## Calculated density and volume per atom for crystals that contain selenium

The table lists 15 crystals that contain selenium together with their density and volume per atom, as calculated with MACE-MPA-0 in MACE 0.3.16. The mean atomic mass is given by the formula of each crystal and is not an output of the calculations.

```
crystal        structure  density (g/cm³)  mean atomic mass (u)  volume per atom (Å³)
Li2Al2SeS3            Pm              2.4                 30.37                 21.15
LaTiSeO2          P4/mmm              6.1                 59.55                 16.10
KCrSe2              R-3m              4.3                 62.26                 23.82
Sc2TeSeO              P1              5.2                 62.50                 20.15
CaFe2Se4          spinel              5.0                 66.81                 22.23
Zn6Te2SeS3          Pmm2              4.8                 68.55                 23.77
Zn5Hg2SeS6           R3m              5.3                 71.39                 22.44
Zn2Cu4GeSnSe8       Amm2              5.4                 75.50                 23.25
ZrSe2             Pca2_1              5.9                 83.06                 23.41
ZnCd2HgSe4            Pm              5.8                100.83                 28.67
SrCaPb2Se6         I-42m              5.3                101.59                 32.05
Cd4Te3Se           I-42m              5.4                113.93                 34.96
VTl3Se4            I-43m              6.9                122.50                 29.67
CdPb3Te2Se2           Cm              7.7                143.39                 31.09
Pb6Te5Se           P-3m1              7.9                163.35                 34.50
```

As a rough rule here, the higher the density, the higher the mean atomic mass. The trend does not hold for LaTiSeO2 compared with SrCaPb2Se6. With 6.1 g/cm³ against 5.3 g/cm³, LaTiSeO2 has the higher density, but its mean atomic mass of 59.55 u is lower than that of SrCaPb2Se6, which is 101.59 u. Why is SrCaPb2Se6 less dense than LaTiSeO2 when its atoms are heavier? They are spread out more, at 32.05 Å³ per atom compared with 16.10 Å³. Density is mean atomic mass over volume per atom, so the larger volume settles it.